### Calculated densities of states near the Fermi level of crystals of three elements

Calculations with SCAN, performed in VASP, provide the densities of states near the Fermi level of 17 crystals of three elements, which are shown in the table. The crystal structures were relaxed beforehand with a different method, PBEsol. While the other quantities were calculated, the mean atomic mass is obtained simply from the formula.

```
crystal           structure  DOS within 0.2 eV of the Fermi level (states/eV per atom)  mean atomic mass (u)
La2Ni2I               P-6m2                                                      0.924                   104
Lu2Sc2Si3             P-6m2                                                      0.712                    75
KFe2As2              I4/mmm                                                      0.565                    60
Hg2TeS                 Pmmn                                                      0.414                   140
ZrNbSi4                Amm2                                                      0.407                    49
Mg4As2Se             P4/mmm                                                      0.397                    47
AlNi3C                Pm-3m                                                      0.385                    43
Hf5As4C                R-3m                                                      0.358                   120
CaCo2Ge2             I4/mmm                                                      0.345                    61
Ag2AuSn              P4/mmm                                                      0.298                   133
Al2CuRh              P4/mmm                                                      0.272                    55
BaTaO3     cubic perovskite                                                      0.228                    73
PdPtSi2              P2_1/m                                                      0.224                    89
Si3Sn2C3                R3m                                                      0.202                    45
HfTa2Si6               C222                                                      0.198                    79
GePb3C4                 R3m                                                      0.157                    93
Li6BiN                P-6m2                                                      0.033                    33
```

Of all the entries, Li6BiN shows the lowest density of states near the Fermi level and La2Ni2I the highest, with values of 0.033 states/eV per atom and 0.924 states/eV per atom respectively. For the crystals listed, the density of states near the Fermi level and the mean atomic mass appear to vary independently of each other. Although Hg2TeS and ZrNbSi4 are almost equal in density of states near the Fermi level, at 0.414 states/eV per atom and 0.407 states/eV per atom, their mean atomic mass differs markedly: 140 u against 49 u.